# Effective hole mass, band gap and mean nearest-neighbour distance of crystals of space group Cmcm that contain sulfur

For 12 crystals of space group Cmcm that contain sulfur, effective hole mass, band gap and mean nearest-neighbour distance were calculated with PBEsol, using VASP 6.6.1. The table gives the results. No calculation went into the mean atomic mass. It is taken from the formula.

| crystal | mean atomic mass (u) | hole mass (mₑ) | band gap (eV) | mean nearest-neighbour distance (Å) |
|---|---|---|---|---|
| AgAuS | 112.3 | 0.120 | 0.39 | 2.387 |
| KAuS | 89.4 | 0.829 | 1.93 | 2.600 |
| CsYHgS3 | 86.4 | 0.608 | 1.96 | 2.705 |
| CsLuCdS3 | 86.1 | 0.606 | 2.63 | 2.681 |
| BaCdSO | 74.4 | 0.613 | 1.61 | 2.428 |
| ScBiSO2 | 63.6 | 1.039 | 1.41 | 2.302 |
| NaAgS | 54.3 | 0.461 | 1.65 | 2.540 |
| BaMgSO | 52.4 | 0.748 | 2.41 | 2.305 |
| LiAgS | 49.0 | 1.181 | 1.65 | 2.387 |
| MnSO4 | 25.2 | 1.228 | 1.22 | 1.582 |
| Na2SO4 | 20.3 | 3.398 | 5.07 | 1.727 |
| Li2SO4 | 15.7 | 2.243 | 6.15 | 1.632 |

Crystals with a higher mean atomic mass mostly have a larger mean nearest-neighbour distance as well. The tendency does not always hold. For AgAuS, the mean atomic mass is higher than for CsLuCdS3 (112.3 u against 86.1 u), and still its mean nearest-neighbour distance is smaller (2.387 Å against 2.681 Å). CsYHgS3 has the largest mean nearest-neighbour distance in the table, 2.705 Å. MnSO4 has the smallest, 1.582 Å. Compared with measurement, PBEsol usually gives smaller band gaps. Not all of these crystals need be possible to make, and such calculations do not settle it. Some exist only on paper.